### Density of states near the Fermi level, distance to the site's neighbours and change in volume per atom of point defects in crystals that contain oxygen

Here are density of states near the Fermi level, distance to the site's neighbours and change in volume per atom for 6 point defects in crystals that contain oxygen. All values come from PBEsol calculations run in VASP 6.6.1.

| crystal | crystal structure | defect | DOS within 0.4 eV of the Fermi level (states/eV per atom) | mean distance to neighbours (Å) | change in volume (%) |
|---|---|---|---|---|---|
| CoNiO2 | R-3m | Bi-doped, cell of 28 atoms | 0.6 | 2.2233 | 9.25 |
| Re2MoO9 | Cmmm | P-doped, cell of 24 atoms | 0.4 | 2.1414 | 5.02 |
| Ba2CoWO6 | Fm-3m | Sb-doped, cell of 40 atoms | 0.3 | 2.1287 | 4.26 |
| TiNbPb2O6 | P4/mmm | F-doped, cell of 30 atoms | 0.3 | 2.1039 | 1.06 |
| ZrTaPb2O6 | P4/mmm | 16.7% N | 0.0 | 2.0719 | -0.23 |
| Ag5Pb2O6 | P-31m | Cu-doped, cell of 26 atoms | 0.1 | 1.9541 | -1.66 |

If you sort the table by distance to the site's neighbours, the change in volume per atom column ends up sorted as well, without a single exception.